For each of 18 films with (110) faces, the workflow calculated the minimum direct gap and electron affinity with PBE0@PBE, using GPAW 26.7.0. The results are collected in the following table. Before these calculations, the crystal structures had been relaxed with a different method, PBE.

| crystal | crystal structure | film | minimum direct gap (eV) | electron affinity (eV) |
|---|---|---|---|---|
| ZrSiO4(110) | I4_1/amd | 4.7 Å | 6.6 | 2.8 |
| Y2Si2O7(110) | C2/m | 10.8 Å | 6.6 | 1.4 |
| Mg2SO(110) | P4/mmm | 9.7 Å | 5.2 | 1.8 |
| CdS(110) | zinc blende | 10.5 Å | 3.1 | 3.9 |
| Ga5Sb3P2(110) | – | 11 Å, P at the surface | 1.3 | 4.1 |
| HfSnS4(110) | I4_1/a | 6.6 Å | 1.5 | 5.0 |
| AlB2P3(110) | Cmc2_1 | 5.2 Å | 2.5 | 4.0 |
| CaO(110) | rock salt | 6.8 Å | 4.4 | 1.0 |
| GaN(110) | zinc blende | 4.8 Å | 3.4 | 3.8 |
| MgZnO2(110) | P4/mmm | 6.4 Å | 4.7 | 2.8 |
| BN(110) | zinc blende | 16.6 Å | 5.3 | 3.3 |
| SiSe2(110) | I-42d | 10.0 Å | 3.7 | 3.6 |
| ZnTe(110) | zinc blende | 6.6 Å | 3.3 | 3.0 |
| SnS(110) | Pnma | 7.6 Å | 2.3 | 3.6 |
| AgPS3(110) | C2/m | 22.6 Å | 3.5 | 3.5 |
| Pb2SeS(110) | P4/mmm | 6.1 Å | 2.7 | 2.5 |
| SiC(110) | zinc blende | 6.2 Å, H-capped | 4.1 | 2.0 |
| SrS(110) | rock salt | 8.6 Å | 3.9 | 1.4 |

The two properties tend to move in opposite directions: where the minimum direct gap is larger, the electron affinity is usually smaller. The tendency does not hold for ZrSiO4(110) and SrS(110). Here the crystal with the larger minimum direct gap is ZrSiO4(110) (6.6 eV against 3.9 eV), but the electron affinity of ZrSiO4(110) (2.8 eV) is larger than that of SrS(110) (1.4 eV). For the 5 entries that contain oxygen, the minimum direct gap averages 5.5 eV, compared with 3.1 eV for all other entries.